Minimum direct gap and bulk modulus of crystals of space group I-42d

VASP calculations at the HSE06 level gave the minimum direct gap and bulk modulus of the 9 crystals of space group I-42d listed here.

| crystal | minimum direct gap (eV) | bulk modulus (GPa) |
|---|---|---|
| SiO2 | 7.59 | 26 |
| SnO2 | 4.13 | 18 |
| AlCuSe2 | 2.30 | 71 |
| AlCuTe2 | 2.20 | 54 |
| AlAgTe2 | 2.07 | 45 |
| CdSiP2 | 2.04 | 84 |
| MgSiP2 | 2.00 | 80 |
| CdGeP2 | 1.71 | 75 |
| MgPbP2 | 1.15 | 56 |

Minimum direct gap and bulk modulus mostly move in opposite directions here. One exception: CdSiP2 has a larger minimum direct gap than MgPbP2 (2.04 eV against 1.15 eV), while its bulk modulus is higher (84 GPa against 56 GPa). CdSiP2 has the highest bulk modulus in the table (84 GPa), and SnO2 has the lowest (18 GPa).